Degree of spin polarisation near the Fermi level and net spin moment per atom across crystals of three elements

Here are 7 crystals of three elements with their degree of spin polarisation near the Fermi level and net spin moment per atom. The values come from PBEsol calculations run in VASP. These runs start from structures that PBE had already relaxed. Mean atomic mass is listed for reference. It follows from the formula.

| crystal | structure | degree of spin polarisation (%) | mean atomic mass (u) | net moment per atom (μB) |
|---|---|---|---|---|
| Mn2AlGa | Pmmm | 36.50 | 52 | 1.21 |
| Al2Ga3Fe5 | C2/m | 65.85 | 54 | 0.87 |
| Mn2NiSn | Ama2 | 9.79 | 72 | 1.19 |
| Fe2NiSn | Ama2 | 27.90 | 72 | 1.23 |
| AlGaFe2 | P4/mmm | 75.99 | 52 | 0.35 |
| Co3Ni2Pd5 | Cmmm | 78.74 | 83 | 0.90 |
| Mn5Al2Ga3 | C2/m | 34.15 | 54 | 1.22 |

Of all the crystals here, Mn2NiSn has the lowest degree of spin polarisation near the Fermi level, 9.79 %, and Co3Ni2Pd5 the highest, 78.74 %. Crystals with a larger net spin moment per atom mostly have a lower degree of spin polarisation near the Fermi level, though not in every case. Compare Mn5Al2Ga3 and Mn2NiSn: Mn5Al2Ga3 has a net spin moment per atom of 1.22 μB and Mn2NiSn one of 1.19 μB, so Mn5Al2Ga3 has the larger net spin moment per atom. Its degree of spin polarisation near the Fermi level is higher, though: 34.15 % for Mn5Al2Ga3, 9.79 % for Mn2NiSn.